Comparing crystals that contain chromium by maximum atomic spin moments

This page gives calculated maximum atomic spin moments for 20 crystals that contain chromium. The calculations were done in VASP 6.6.1 at the revTPSS level. Before these calculations, all structures were relaxed with PBEsol. The mean atomic mass column is taken from the formula rather than from the calculations.

| crystal | mean atomic mass (u) | max. spin moment of an atom (μB) |
|---|---|---|
| Li2CrO2 (P-3m1) | 20 | 1.94 |
| NaCrO2 (C2/m) | 27 | 2.73 |
| MnCr2O4 (spinel) | 32 | 4.27 |
| KCrAs2O7 (C2) | 32 | 2.75 |
| VCrCN (Cm) | 32 | 1.64 |
| Cr2CoO4 (spinel) | 32 | 2.75 |
| Cr4CN3 (Cmmm) | 33 | 2.11 |
| Cr2CuO4 (spinel) | 33 | 2.63 |
| ZrCrCN (P4/mmm) | 42 | 2.51 |
| NbCrCN (R3m) | 43 | 2.10 |
| NbCrN2 (P4/mmm) | 43 | 2.38 |
| Cr4AlSnC2 (P-6m2) | 47 | 0.78 |
| CrAgS2 (R3m) | 56 | 2.89 |
| Cr2Cu2AsP (P4mm) | 56 | 2.67 |
| HfCrC2 (P4/mmm) | 64 | 1.89 |
| HfCrCN (Cm) | 64 | 2.19 |
| CrSb2 (Pnn2) | 99 | 2.61 |
| Cr2AgTe4 (spinel) | 103 | 3.00 |
| CrMoSb4 (P2/m) | 106 | 2.74 |
| CrMoBi4 (P2) | 164 | 3.24 |

There is no clear pattern linking the mean atomic mass to the maximum atomic spin moment in this table. The 7 crystals that contain carbon have a mean maximum atomic spin moment of 1.89 μB, the others one of 2.82 μB.

Of all crystals in the table, MnCr2O4 has the largest maximum atomic spin moment (4.27 μB) and Cr4AlSnC2 the smallest maximum atomic spin moment (0.78 μB). Compare Cr2CuO4 and CrSb2. Their maximum atomic spin moments are close, 2.63 μB and 2.61 μB, while their mean atomic masses are clearly apart, 33 u and 99 u.